In the following table, 9 films with (11-20) faces are compared by their density of states near the Fermi level, work function and surface energy. These values come from calculations with PBE in VASP.

| crystal | crystal structure | film | DOS within 0.2 eV of the Fermi level (states/eV per atom) | work function (eV) | surface energy (J/m²) |
|---|---|---|---|---|---|
| TiWN(11-20) | P3m1 | 6.0 Å | 0.68 | 3.555 | 2.635 |
| CaSi2(11-20) | R-3m | 3.9 Å | 0.48 | 3.602 | 0.821 |
| NbVN2(11-20) | P-6m2 | 8.6 Å | 0.66 | 4.027 | 2.778 |
| HfTiSbP(11-20) | P6_3mc | 7.5 Å | 0.65 | 4.190 | 1.490 |
| CuBi(11-20) | NiAs type | 11.1 Å | 0.51 | 4.239 | 0.576 |
| Sb(11-20) | R-3m | 8.8 Å | 0.22 | 4.261 | 0.331 |
| MoPH(11-20) | P-6m2 | 4.5 Å | 0.40 | 4.442 | 1.546 |
| NaSn2As2(11-20) | R-3m | 8.1 Å | 0.60 | 4.443 | 0.549 |
| InAuSb2(11-20) | R3m | 9.0 Å | 0.58 | 4.664 | 0.311 |

The highest surface energy is found for NbVN2(11-20) and the lowest for InAuSb2(11-20), with values of 2.778 J/m² and 0.311 J/m². The work function and the surface energy tend to move in opposite directions, so a larger work function usually comes with a lower surface energy.

An exception is MoPH(11-20): its work function is larger than that of CaSi2(11-20) (4.442 eV against 3.602 eV), yet its surface energy is higher (1.546 J/m² against 0.821 J/m²). The surface energy of MoPH(11-20) is 1.546 J/m² and that of NaSn2As2(11-20) is 0.549 J/m², a clear difference, even though their work function is nearly the same (4.442 eV and 4.443 eV).